For this table we took 8 crystals that contain gallium and ran PBEsol calculations in Quantum ESPRESSO to get their minimum direct gaps. We did not compute the mean atomic mass. We just read it off the chemical formula.

```
crystal	structure	minimum direct gap (eV)	mean atomic mass (u)
Ga4In2AsP5	Cm	0.51	61.53
Ga2BiN3	Cm	0.75	65.07
Ga4InAsP4	R3m	0.81	59.25
AgGaS2	I-42d	0.94	60.43
YGa3N4	Amm2	1.45	44.26
MgGa3InCdO8	R3m	1.92	42.05
Sc3Al2GaN6	P3m1	2.59	28.55
LaGaO3	Imma	3.63	51.33
```

LaGaO3 stood out with the largest minimum direct gap of the set, 3.63 eV, and Ga4In2AsP5 with the smallest minimum direct gap, 0.51 eV. There was a rough trend the other way round: a higher mean atomic mass tended to come with a smaller minimum direct gap. One exception was LaGaO3 against MgGa3InCdO8. LaGaO3 had the higher mean atomic mass (51.33 u against 42.05 u), yet its minimum direct gap was larger, 3.63 eV against 1.92 eV. Whether each of these crystals can be made was not something these calculations could answer, and some of them exist only on paper.